Computed mean nearest-neighbour distance and band gap across crystals of space group I4/mcm

Calculations with PBEsol in VASP give the mean nearest-neighbour distance and band gap shown here. The set holds 6 crystals of space group I4/mcm.

| crystal | mean nearest-neighbour distance (Å) | band gap (eV) |
|---|---|---|
| Ca3TiO5 | 2.0608 | 2.92 |
| HfCdO3 | 2.1184 | 1.22 |
| Sr3TiO5 | 2.1389 | 2.98 |
| Ba3TiO5 | 2.2206 | 2.63 |
| In2Cu | 2.7515 | 0.00 |
| InSbTe2 | 3.0928 | 0.00 |

Here is a group series: Ca3TiO5 2.92 eV, Sr3TiO5 2.98 eV, Ba3TiO5 2.63 eV. The band gap is not monotonic along it. Mean nearest-neighbour distance and band gap tend to move in opposite directions. Where the mean nearest-neighbour distance is larger, the band gap is mostly smaller. Take Sr3TiO5 and Ca3TiO5. Sr3TiO5 has the larger mean nearest-neighbour distance, 2.1389 Å against 2.0608 Å. But its band gap is larger, 2.98 eV against 2.92 eV. A similar mean nearest-neighbour distance does not mean a similar band gap. HfCdO3 and Sr3TiO5 show this: 2.1184 Å and 2.1389 Å, but 1.22 eV and 2.98 eV.